Calculated formation energy and net spin moment per atom of crystals of four elements

The table below lists the formation energy and net spin moment per atom of 8 crystals of four elements, all calculated with PBE+U in VASP.

| crystal | formation energy (eV/atom) | net moment per atom (μB) |
|---|---|---|
| Li4Ni3BiO8 (R-3m) | -1.63 | 0.31 |
| NaGa3Co2O8 (Pmna) | -1.84 | 0.00 |
| Gd2InSbO7 (Imma) | -2.91 | 1.27 |
| KV2CrO7 (P2/c) | -2.37 | 0.27 |
| Cs2RbCoF6 (P-1) | -2.77 | 0.40 |
| SrCrGe3O9 (Cc) | -2.28 | 0.14 |
| Cs2K4Mn2O5 (P4_2/mnm) | -1.53 | 0.00 |
| TlNiOF3 (P2_1) | -1.81 | 0.00 |

The net spin moment per atom and the formation energy pull in opposite directions for most of these crystals, a larger net spin moment per atom generally coming with a lower formation energy. One pair that breaks the pattern is Li4Ni3BiO8 and NaGa3Co2O8. Although Li4Ni3BiO8 has a larger net spin moment per atom (0.31 μB, compared with 0.00 μB for NaGa3Co2O8), its formation energy is higher (-1.63 eV/atom, compared with -1.84 eV/atom).